**Calculated effective hole mass and volume per atom of crystals that contain oxygen**

Calculations with optB88-vdW in CP2K 2026.2 provide the effective hole mass and volume per atom of the 10 crystals that contain oxygen shown in the table below.

| crystal | structure | hole mass (mₑ) | volume per atom (Å³) |
|---|---|---|---|
| K3NaTe2O8 | P-3m1 | 2.7 | 17.660 |
| CdSnO2 | P4/nmm | 0.9 | 17.470 |
| Ca5ZnO6 | P-6m2 | 3.9 | 15.943 |
| MgO | P4/mmm | 3.1 | 15.836 |
| CsSbP2O8 | P-3 | 2.5 | 15.758 |
| PbTiO3 | I4/m | 1.4 | 15.066 |
| SeO2 | P4_12_12 | 9.0 | 14.657 |
| Ti2CO2 | I-4m2 | 3.8 | 12.857 |
| ZrO2 | Pbcn | 2.1 | 12.501 |
| Si2GeSnO8 | Imm2 | 1.5 | 9.620 |

K3NaTe2O8 stands at the upper end of the range, with a volume per atom of 17.660 Å³, and Si2GeSnO8 at the lower end, with 9.620 Å³. No clear relation between the volume per atom and the effective hole mass is evident in this table.